We calculated the maximum atomic spin moments of 10 crystals of space group P-4m2 with PBE, using GPAW, and list them in the table. The calculations use crystal structures that had already been relaxed with another method, PBEsol. The column with the mean atomic mass comes from the formula of each crystal, not from the calculations.

| crystal | mean atomic mass (u) | max. spin moment of an atom (μB) |
|---|---|---|
| MgMn3S4 | 39.7 | 3.9 |
| Hf2TiMoO8 | 52.4 | 1.6 |
| Na2ZnFeAs2 | 52.8 | 2.6 |
| HfVS4 | 59.6 | 1.3 |
| Mn3Ga2Co3 | 60.1 | 2.5 |
| MgMn3Se4 | 63.1 | 4.0 |
| Al2Co2CuIr | 71.3 | 1.7 |
| AlFeCu3Pd3 | 74.1 | 3.0 |
| MgMn3Te4 | 87.4 | 4.0 |
| TiTa3Co8 | 88.5 | 0.3 |

The maximum atomic spin moment does not follow the mean atomic mass in any clear way here. Among the crystals, 3 contain magnesium. Their maximum atomic spin moment averages 4.0 μB, while that of the others averages 1.9 μB.